Calculations with PET-OMat-S in UPET were carried out for 19 point defects in crystals that contain lithium. The table gives the resulting distance to the site's neighbours and change in volume per atom.

```
crystal     crystal structure                                             defect  mean distance to neighbours (Å)  change in volume (%)
Na3LiS4                  P3m1                                            12.5% N                            1.680                −4.354
Ac4LiHgGe2               R-3m                         Zn-doped, cell of 32 atoms                            3.327                −0.828
Li2MnCoAs2              P-4m2                         Zn-doped, cell of 24 atoms                            2.732                −0.522
LiNb3O8                  Cmcm                         Pt-doped, cell of 48 atoms                            1.996                −0.499
Li3NbS4                 P-43m                         Cl-doped, cell of 32 atoms                            2.696                 0.026
LiAl2Rh               Heusler                         Ge-doped, cell of 32 atoms                            2.590                 0.201
LiI                  wurtzite                         Te-doped, cell of 36 atoms                            2.673                 0.292
LiBeAs                 P4/nmm                         Se-doped, cell of 24 atoms                            2.409                 0.487
LiAuS                    Fddd                         Zn-doped, cell of 24 atoms                            2.411                 0.704
BaSrLi2H6              P4/mmm                                            16.7% O                            1.879                 0.812
Li2Se            antifluorite  6.25% Zn, +0.5% biaxial strain in the (110) plane                            2.618                 1.190
Na2LiRh3O6               C2/m                          F-doped, cell of 36 atoms                            2.313                 1.612
NaLi2AgS2               P-4m2                         Mg-doped, cell of 24 atoms                            2.601                 1.613
Li3BS3                   Pnma                         Si-doped, cell of 28 atoms                            2.138                 1.744
LiTiFePt                F-43m                         Sc-doped, cell of 32 atoms                            2.686                 2.129
Li4TiO4                  Cmcm                         Sc-doped, cell of 36 atoms                            1.993                 2.298
Li3MnO2F2                Cmmm                         Cd-doped, cell of 32 atoms                            2.135                 3.820
Li2ZnCdP2               P-4m2                                           6.25% Pb                            2.768                 3.995
LiAlS2                    R3m                         Pb-doped, cell of 28 atoms                            2.820                 4.661
```

The largest change in volume per atom in the table belongs to Pb-doped LiAlS2, at 4.661 %. The smallest belongs to Na3LiS4 with 12.5% N, at −4.354 %. Within this set, the distance to the site's neighbours shows no evident dependence on the change in volume per atom.